**Calculated distance to the site's neighbours, substitution energy, change in volume per atom and gap between filled and empty levels of point defects in crystals that contain calcium**

Below are 10 point defects in crystals that contain calcium. Their distance to the site's neighbours, substitution energy, change in volume per atom and gap between filled and empty levels were calculated using r2SCAN as implemented in the unnamed plane-wave code.

| crystal | crystal structure | defect | mean distance to neighbours (Å) | substitution energy (eV) | change in volume (%) | gap between filled and empty levels (eV) |
|---|---|---|---|---|---|---|
| CaTiGeO5 | C2/c | Ta-doped, cell of 32 atoms | 1.983 | 1.196 | 1.43 | 0.1 |
| Ca2Sn3O8 | C2/m | Ga-doped, cell of 26 atoms | 1.999 | 1.832 | -1.79 | 0.0 |
| CsCaH3 | R-3m | Y-doped, −1% biaxial strain in the (111) plane, cell of 35 atoms | 2.192 | 0.992 | -0.25 | 0.0 |
| Ca2Ga2O5 | Ima2 | S-doped, cell of 36 atoms | 2.251 | 4.114 | 4.58 | 2.5 |
| CaMoO4 | I4_1/a | Se-doped, cell of 24 atoms | 2.287 | 4.564 | 8.93 | 2.2 |
| CaF2 | fluorite | Zr-doped, cell of 24 atoms | 2.357 | 4.056 | -0.04 | 1.0 |
| Ca2Ta2O7 | Fd-3m | Se-doped, cell of 44 atoms | 2.425 | 6.093 | 3.50 | 2.1 |
| BaCaTi2O6 | Amm2 | Sr-doped, cell of 40 atoms | 2.791 | -0.224 | -2.14 | 2.6 |
| Ca3As2P | P-62m | La-doped, cell of 36 atoms | 3.009 | -0.395 | 0.76 | 0.0 |
| Sr2Ca2BiSbO | I4mm | P-doped, cell of 35 atoms | 3.260 | -0.318 | -1.93 | 1.2 |

The substitution energy ranges from -0.395 eV for La-doped Ca3As2P to 6.093 eV for Se-doped Ca2Ta2O7. On the whole, the change in volume per atom is larger where the substitution energy is higher.

The tendency does not hold for Ga-doped Ca2Sn3O8 against La-doped Ca3As2P: the substitution energy is higher for Ga-doped Ca2Sn3O8 (1.832 eV against -0.395 eV), whereas its change in volume per atom is smaller (-1.79 % against 0.76 %). S-doped Ca2Ga2O5 and Zr-doped CaF2 have nearly the same substitution energy (4.114 eV and 4.056 eV) but clearly different changes in volume per atom (4.58 % and -0.04 %). All defects are neutral, with energies given for atoms exchanged with the pure elements.